## Calculated electron affinity and band gap for films that contain nitrogen

Using GPAW 26.7.0 with PBE, we computed the electron affinity and band gap of 15 films that contain nitrogen. The table gives the values. The structures used here had been relaxed beforehand with PBEsol.

```
crystal	crystal structure	film	electron affinity (eV)	band gap (eV)
ScAlIn2N4(010)	–	9 Å, Al at the surface	3.9	0.807
NbNO(100)	I4_1md	3.9 Å	4.9	1.878
Si2CN4(100)	Aea2	5.5 Å	2.7	3.529
GaNO4(100)	I-4	4.5 Å	4.2	3.261
InN(110)	zinc blende	10.6 Å	4.8	0.437
Ta2VN5(001)	–	10 Å, V at the surface	4.5	0.966
AlN(001)	rock salt	10.1 Å	1.4	3.348
GaN(10-10)	wurtzite	11.0 Å	4.0	1.708
BN(10-10)	wurtzite	6.6 Å	1.3	4.466
ScInN2(11-20)	P3m1	5.3 Å	3.5	0.939
AlBN2(010)	Pmc2_1	15.0 Å	3.1	2.098
GaAlN2(010)	Pmc2_1	10.9 Å	3.5	2.334
HgSnN2(11-20)	R3m	7.1 Å	4.8	0.349
BC2N(110)	P222_1	12.8 Å	5.2	0.346
MgSiN2(010)	Pna2_1	16.2 Å	2.4	3.093
```

Crystals with a larger band gap mostly had a smaller electron affinity, though not in every case. Comparing NbNO(100) with ScAlIn2N4(010) gave an exception. NbNO(100) had a larger band gap, 1.878 eV against 0.807 eV, and still an electron affinity that was larger, 4.9 eV against 3.9 eV. The trend also failed for GaNO4(100) and ScInN2(11-20). Although GaNO4(100) had a larger band gap than ScInN2(11-20) (3.261 eV vs. 0.939 eV), the electron affinity of GaNO4(100) (4.2 eV) was larger than that of ScInN2(11-20) (3.5 eV). Of the crystals in the table, BC2N(110) had the largest electron affinity (5.2 eV) and BN(10-10) the smallest electron affinity (1.3 eV).